All 10 crystals of two elements in the table were calculated in Quantum ESPRESSO with rev-vdW-DF2, and the elastic constant C44, bulk modulus and elastic constant C11 given are the resulting values.

| crystal | C44 (GPa) | bulk modulus (GPa) | C11 (GPa) |
|---|---|---|---|
| SnCl4 (P-43m) | 5.21 | 6.31 | 10.78 |
| GeH (P-3m1) | 8.38 | 19.99 | 95.22 |
| HgO (P3_221) | 12.09 | 31.98 | 47.86 |
| PCl3 (P6_3) | 5.73 | 7.32 | 12.23 |
| ZrS2 (CdI2 type) | 10.38 | 36.42 | 134.27 |
| PbTe (rock salt) | 14.02 | 41.97 | 116.03 |
| WTe2 (R3m) | 16.97 | 39.60 | 130.97 |
| HC (P-3m1) | 4.30 | 80.67 | 542.35 |
| ZrSe2 (CdI2 type) | 11.79 | 32.81 | 110.82 |
| PbO (P4/nmm) | 16.34 | 27.86 | 64.60 |

The bulk modulus ranges from 6.31 GPa for SnCl4 up to 80.67 GPa for HC. There is a general tendency here: where the elastic constant C11 is higher, the bulk modulus is usually higher as well. This does not hold for GeH and HgO. The elastic constant C11 of GeH is higher (95.22 GPa against 47.86 GPa), but its bulk modulus of 19.99 GPa is lower than the 31.98 GPa of HgO.